The calculations cover 10 crystals that contain gold. They were run with PET-MAD-S 1.6+D3(BJ) in UPET. The table collects the resulting formation energy, mean nearest-neighbour distance and density. The mean atomic mass is not a calculated result. It follows directly from the formula.

```
crystal            mean atomic mass (u)  formation energy (eV/atom)  mean nearest-neighbour distance (Å)  density (g/cm³)
K2AuP (Cmcm)                       76.5                       -0.61                                2.837              4.7
ScAuF4 (Cmmm)                      53.0                       -2.87                                2.075              5.6
YAuS3 (C2/c)                       76.4                       -1.20                                2.448              5.6
ScAuSeS (P3m1)                     88.2                       -1.08                                2.485              6.2
InAuF4 (Cmmm)                      64.6                       -1.90                                2.130              6.5
NaAuSe (P4/nmm)                    99.6                       -0.41                                2.806              7.2
AgAu2PSe4 (I-42m)                 106.1                        0.03                                2.384              7.3
AgAuIBr (P3m1)                    127.9                       -0.25                                2.794              7.3
Au2BrCl (I-4m2)                   127.3                       -0.27                                2.342              8.1
Zr2AuIrSn2 (R3m)                  134.8                       -0.82                                2.701             10.3
```

The formation energy is highest for AgAu2PSe4 (0.03 eV/atom). It is lowest for ScAuF4 (-2.87 eV/atom). Crystals with a higher mean atomic mass mostly have a higher formation energy as well. This is a tendency, not a strict rule. Zr2AuIrSn2 and AgAu2PSe4 do not fit the tendency. Zr2AuIrSn2 has a higher mean atomic mass (134.8 u, against 106.1 u for AgAu2PSe4). Its formation energy is lower all the same (-0.82 eV/atom, against 0.03 eV/atom).